The table below lists the density of states near the Fermi level and Fermi velocity of 9 crystals of two elements, calculated with PBEsol+D3(BJ) in GPAW 26.7.0. Structural relaxation preceded the calculations and was carried out with PBE. Values of the mean atomic mass come from the chemical formula alone and are not outputs of the calculations.

```
crystal             DOS within 0.2 eV of the Fermi level (states/eV per atom)  mean atomic mass (u)  mean Fermi velocity (×10⁵ m/s)
CuO (P4_2/mmc)                                                          0.551                    40                             3.0
CuS (P4_2/mmc)                                                          0.389                    48                             6.3
LiCu3 (I4/mmm)                                                          0.309                    49                             8.8
ZnCu (CsCl type)                                                        0.247                    64                            13.7
NaSb (zinc blende)                                                      1.993                    72                             3.0
SnP (I4mm)                                                              0.259                    75                            13.2
CuAu (WC type)                                                          0.266                   130                            13.0
ZnAu (NiAs type)                                                        0.257                   131                            10.7
AgAu (WC type)                                                          0.296                   152                            12.7
```

As a rule, though with some exceptions, the Fermi velocity is lower for crystals whose density of states near the Fermi level is higher. The tendency does not hold for CuAu and ZnAu: CuAu has the higher density of states near the Fermi level of the two, 0.266 states/eV per atom against 0.257 states/eV per atom, but its Fermi velocity, 13.0 ×10⁵ m/s, is higher than that of ZnAu, 10.7 ×10⁵ m/s. A mean Fermi velocity of 12.1 ×10⁵ m/s is found for the 3 crystals that contain gold, against 8.0 ×10⁵ m/s for all others in the table.